Crystals of three elements compared by elastic constant C11 and Young's modulus

The rows hold 10 crystals of three elements. Their elastic constant C11 and Young's modulus are calculated values, obtained with MACE-MPA-0 in MACE.

| crystal | structure | C11 (GPa) | Young's modulus (GPa) |
|---|---|---|---|
| In3Sb2P | I-4m2 | 79 | 49.8 |
| MgCdSe2 | P-3m1 | 90 | 52.3 |
| Al3SbAs2 | P3m1 | 111 | 76.7 |
| LiYCu4 | F-43m | 107 | 81.3 |
| La2CoO4 | I4/mmm | 201 | 146.7 |
| TiAl3Ir2 | P-3m1 | 248 | 158.2 |
| TiAlIr4 | F-43m | 285 | 163.2 |
| TaCo4Mo | F-43m | 313 | 200.3 |
| MnCo4Ni3 | P-4m2 | 260 | 253.8 |
| AlBN2 | P3m1 | 402 | 321.1 |

Crystals with a higher Young's modulus tend to have a higher elastic constant C11. One exception is LiYCu4. Its Young's modulus is higher than that of Al3SbAs2, 81.3 GPa against 76.7 GPa. Yet its elastic constant C11 is lower, 107 GPa against 111 GPa. The elastic constant C11 of AlBN2 is the highest here, at 402 GPa. That of In3Sb2P is the lowest, at 79 GPa.